## Calculated effective hole mass and band gap for crystals of three elements

This table holds effective hole mass and band gap of 6 crystals of three elements. Each value is an AM05+U result from VASP 6.6.1. The crystal structures were relaxed beforehand with PBEsol.

| crystal | hole mass (mₑ) | band gap (eV) |
|---|---|---|
| HfSnS4 (Pc) | 0.5 | 0.4 |
| HfTiS4 (Pc) | 0.3 | 0.4 |
| CuBiO2 (R-3m) | 1.5 | 0.9 |
| Au3PS4 (Pmn2_1) | 0.7 | 0.9 |
| CaIn2Se4 (I-4) | 1.0 | 1.5 |
| ZnCdCl4 (I-4) | 1.2 | 3.8 |

As a rule, where the band gap is larger, the effective hole mass is larger too. CaIn2Se4 and CuBiO2 go against this. CaIn2Se4 has the larger band gap (1.5 eV against 0.9 eV), yet its effective hole mass is smaller: 1.0 mₑ against 1.5 mₑ. 1.5 mₑ for CuBiO2 is the largest effective hole mass listed. The smallest is 0.3 mₑ, for HfTiS4.